### Table of density of states near the Fermi level and Fermi velocity for crystals with the Heusler structure that contain platinum

This table holds calculated density of states near the Fermi level and Fermi velocity for 11 crystals with the Heusler structure that contain platinum. The calculations used LDA and were run in FLEUR MaX-R8.1. The geometries come from a prior relaxation carried out with PBEsol. The mean atomic mass in the table is not a result of the calculations. It follows from the formula of each crystal.

```
crystal,DOS within 0.2 eV of the Fermi level (states/eV per atom),mean Fermi velocity (×10⁵ m/s),mean atomic mass (u)
VGaPt2,1.2,2.523,127.7
GaPt2Re,1.1,2.922,161.5
Sc2ZnPt,0.6,4.283,87.6
GaPt2W,0.8,4.484,160.9
MnPt2Sb,0.6,5.425,141.7
MnGaPt2,0.6,5.564,128.7
BeGaPt2,0.5,7.137,117.2
YPt2Sn,0.5,7.516,149.4
LiAl2Pt,0.2,10.022,64.0
LiGa2Pt,0.2,10.791,85.4
LiIn2Pt,0.3,10.849,107.9
```

Of the crystals in the table, LiIn2Pt has the highest Fermi velocity, at 10.849 ×10⁵ m/s, and VGaPt2 has the lowest Fermi velocity, at 2.523 ×10⁵ m/s. The Fermi velocity and the density of states near the Fermi level tend to move in opposite directions in this set. The tendency does not hold for LiIn2Pt and LiAl2Pt. With 10.849 ×10⁵ m/s against 10.022 ×10⁵ m/s, LiIn2Pt has the higher Fermi velocity, but its density of states near the Fermi level, 0.3 states/eV per atom, is higher than that of LiAl2Pt, 0.2 states/eV per atom. Crystals that contain lithium (3 of them) average 10.554 ×10⁵ m/s in Fermi velocity, while the others average 4.982 ×10⁵ m/s.